The following table gives the volume per atom and density for 14 crystals of space group P4/mmm. These values come from TPSS calculations carried out in VASP 6.6.1.

<table>
<tr><th>crystal</th><th>volume per atom (Å³)</th><th>density (g/cm³)</th></tr>
<tr><td>ThY</td><td>31.80</td><td>8.38</td></tr>
<tr><td>In2TeSe</td><td>26.09</td><td>6.94</td></tr>
<tr><td>Ge2TeS</td><td>23.79</td><td>5.32</td></tr>
<tr><td>LiBi</td><td>23.32</td><td>7.69</td></tr>
<tr><td>Ga2TeSe</td><td>22.81</td><td>6.30</td></tr>
<tr><td>Al2TeSe</td><td>20.81</td><td>5.20</td></tr>
<tr><td>SrCaO2</td><td>15.78</td><td>4.20</td></tr>
<tr><td>Ba2ZrHfO6</td><td>14.77</td><td>7.20</td></tr>
<tr><td>Mg2Mn2N</td><td>14.14</td><td>4.05</td></tr>
<tr><td>K2ZrWO6</td><td>13.51</td><td>5.52</td></tr>
<tr><td>Sr2HfTiO6</td><td>13.13</td><td>6.29</td></tr>
<tr><td>HfTaB2</td><td>12.86</td><td>12.30</td></tr>
<tr><td>TaNbC2</td><td>11.32</td><td>10.92</td></tr>
<tr><td>ZrHfTi2N4</td><td>10.85</td><td>8.07</td></tr>
</table>

No systematic trend connects the density with the volume per atom in the table. For a crystal, the density is the mean atomic mass divided by the volume per atom, and with u and Å³ a factor of 1.6605 converts it to g/cm³. In the series Al2TeSe 5.20 g/cm³, Ga2TeSe 6.30 g/cm³, In2TeSe 6.94 g/cm³, the density rises at each step down the group. The density spans from 4.05 g/cm³ for Mg2Mn2N to 12.30 g/cm³ for HfTaB2.